Listed here are 18 crystals of space group P4/mmm with their Poisson's ratio and longitudinal speed of sound. All values were calculated with PET-OMat-S in UPET 0.3.1.

```
crystal,Poisson's ratio,longitudinal speed of sound (km/s)
Co2NiRu,0.2406,5.66
Mn2Fe5Co3,0.3059,5.92
VNiIr2Si4,0.3648,5.40
NbCo6Mo,0.2700,6.23
MnFePd2,0.3309,4.50
Fe6CuPt,0.3553,4.42
Mg2CoAg,0.3017,4.66
AuPd2Sn,0.3978,3.70
MnFeNi4Pd2,0.2913,5.46
Ga3Co2Ir,0.3308,4.94
Zr2AsN,0.2747,6.39
CuIr,0.3621,4.38
TaNbP8,0.2622,6.08
WMoO6,0.2523,8.17
MgZnO2,0.2620,7.26
HfTiV2C2N2,0.2256,8.04
Ti2PN,0.2824,8.15
CaHgSn2,0.3364,2.84
```

The Poisson's ratio ranges from 0.2256 for HfTiV2C2N2 to 0.3978 for AuPd2Sn. There is a tendency for the longitudinal speed of sound to be lower where the Poisson's ratio is higher. For Ti2PN and Co2NiRu, the tendency is reversed. Although Ti2PN has the higher Poisson's ratio (0.2824 against 0.2406), its longitudinal speed of sound of 8.15 km/s is higher than that of Co2NiRu, 5.66 km/s. A mean Poisson's ratio of 0.3526 holds for the 3 crystals that contain iridium, against 0.2926 for all others.